Crystals that contain gallium: density of states near the Fermi level, Fermi velocity and mean nearest-neighbour distance

The table below lists the density of states near the Fermi level, Fermi velocity and mean nearest-neighbour distance of 6 crystals that contain gallium, as calculated with PBE in CP2K 2026.2. The mean atomic mass is included for reference. It is derived from the formula, not from the calculations.

\begin{tabular}{lrrrr}
\hline
crystal & DOS within 0.2 eV of the Fermi level (states/eV per atom) & mean atomic mass (u) & mean Fermi velocity (×10⁵ m/s) & mean nearest-neighbour distance (Å) \\
\hline
GaSi (zinc blende) & 0.6 & 48.9 & 7.375 & 2.454 \\
GaPb (I-4m2) & 0.6 & 138.5 & 10.154 & 2.986 \\
GaTlBi2 (P4/mmm) & 0.5 & 173.0 & 7.140 & 3.439 \\
GaSi (I-4m2) & 0.4 & 48.9 & 11.309 & 2.603 \\
YGa3 (Cu3Au type) & 0.4 & 74.5 & 7.729 & 3.032 \\
LiGaInPt (F-43m) & 0.2 & 96.6 & 10.745 & 2.790 \\
\hline
\end{tabular}

On the whole, the crystals with the higher mean atomic mass are also those with the larger mean nearest-neighbour distance. GaPb and YGa3 form an exception: with mean atomic mass values of 138.5 u and 74.5 u, the mean nearest-neighbour distance of GaPb (2.986 Å) is smaller than that of YGa3 (3.032 Å). The largest mean nearest-neighbour distance is found for GaTlBi2 and the smallest for GaSi (zinc blende).